The table below lists the defect formation energy, density of states near the Fermi level and outward shift of the neighbours of 6 sulfur vacancies, calculated with PBE in the unnamed code.

| crystal | crystal structure | defect | defect formation energy (eV) | DOS within 0.4 eV of the Fermi level (states/eV per atom) | mean outward shift of neighbours (Å) |
|---|---|---|---|---|---|
| CuAsS | Pnma | S vacancy, cell of 23 atoms | 1.726 | 0.117 | 0.3 |
| Co2NiS4 | spinel | S vacancy, cell of 27 atoms | 2.311 | 0.638 | 0.2 |
| Ti2SeS | Imm2 | S vacancy, cell of 31 atoms | 4.423 | 0.514 | 0.0 |
| Nb4PC2S | P-6m2 | S vacancy, +2.4% biaxial strain in the (0001) plane, cell of 31 atoms | 2.430 | 0.404 | 0.0 |
| ReMoTe2S2 | Imm2 | S vacancy (next to 1 Mo and 2 Re), cell of 23 atoms | 3.636 | 0.469 | 0.0 |
| GaCuS2 | Pmn2_1 | S vacancy (next to 1 Cu and 3 Ga), cell of 31 atoms | 2.154 | 0.238 | −0.3 |

As a tendency, a crystal with a higher density of states near the Fermi level also has a higher defect formation energy. Not every pair fits. Take the S vacancy in Co2NiS4 (density of states near the Fermi level 0.638 states/eV per atom, defect formation energy 2.311 eV) and the S vacancy in ReMoTe2S2 (density of states near the Fermi level 0.469 states/eV per atom, defect formation energy 3.636 eV): the S vacancy in Co2NiS4 has the higher density of states near the Fermi level, yet its defect formation energy is lower. With 0.638 states/eV per atom, the density of states near the Fermi level of the S vacancy in Co2NiS4 is the highest in this table. The density of states near the Fermi level of the S vacancy in CuAsS, 0.117 states/eV per atom, is the lowest.